The density, mean nearest-neighbour distance and net spin moment per atom reported here for 8 crystals that contain nickel are calculated values. I obtained them with PBE, as implemented in VASP 6.6.1, and list them in the table.

| crystal | density (g/cm³) | mean nearest-neighbour distance (Å) | net moment per atom (μB) |
|---|---|---|---|
| Fe2NiPt (P4/mmm) | 11.9 | 2.56 | 1.6 |
| Fe2NiCu (P4/mmm) | 8.3 | 2.52 | 1.5 |
| MnNiBi2 (P-3m1) | 10.2 | 2.74 | 1.0 |
| FeNi3Pt (I4mm) | 11.6 | 2.53 | 1.0 |
| FeNi6Pt (P4/mmm) | 10.7 | 2.50 | 0.8 |
| MnNiP (P-62m) | 7.0 | 2.26 | 0.8 |
| TmNi2Si2 (I4/mmm) | 7.6 | 2.45 | 0.3 |
| Zn2CdNiO4 (Amm2) | 5.5 | 2.00 | 0.3 |

The calculated density is lowest for Zn2CdNiO4, with 5.5 g/cm³, and highest for Fe2NiPt, with 11.9 g/cm³. On the whole, the density rises with the mean nearest-neighbour distance: where the mean nearest-neighbour distance is larger, the density is mostly higher too. I find a departure from this tendency in MnNiBi2 and FeNi3Pt. The mean nearest-neighbour distance is 2.74 Å for MnNiBi2 and 2.53 Å for FeNi3Pt, so it is larger for MnNiBi2, yet the density of MnNiBi2, 10.2 g/cm³, is lower than the 11.6 g/cm³ of FeNi3Pt. With mean nearest-neighbour distances of 2.52 Å and 2.53 Å, Fe2NiCu and FeNi3Pt are almost alike in this respect. Their densities, however, are distinctly different: 8.3 g/cm³ and 11.6 g/cm³. I find a mean density of 11.4 g/cm³ for the 3 crystals that contain platinum, and of 7.7 g/cm³ for the rest.